# Lattice parameter a, band gap and density across crystals of space group R3m that contain tellurium

For 6 crystals of space group R3m that contain tellurium, rSCAN calculations in VASP yield the lattice parameter a, band gap and density shown in the table. The mean atomic mass does not come from the calculations. It follows directly from the formula.

```json
[
  {"crystal": "GaHgSbTe", "mean atomic mass (u)": 129.9, "a (Å)": 4.460, "band gap (eV)": 0.00, "density (g/cm³)": 6.733},
  {"crystal": "MnCdTe2", "mean atomic mass (u)": 105.6, "a (Å)": 4.583, "band gap (eV)": 1.06, "density (g/cm³)": 5.201},
  {"crystal": "CdHgTeSe", "mean atomic mass (u)": 129.9, "a (Å)": 4.506, "band gap (eV)": 0.00, "density (g/cm³)": 6.680},
  {"crystal": "GeTe", "mean atomic mass (u)": 100.1, "a (Å)": 4.192, "band gap (eV)": 0.60, "density (g/cm³)": 5.902},
  {"crystal": "MgHgTeSe", "mean atomic mass (u)": 107.9, "a (Å)": 4.450, "band gap (eV)": 0.63, "density (g/cm³)": 5.778},
  {"crystal": "ZnHgTeSe", "mean atomic mass (u)": 118.1, "a (Å)": 4.320, "band gap (eV)": 0.00, "density (g/cm³)": 6.763}
]
```

In general, where the band gap is larger, the density is lower.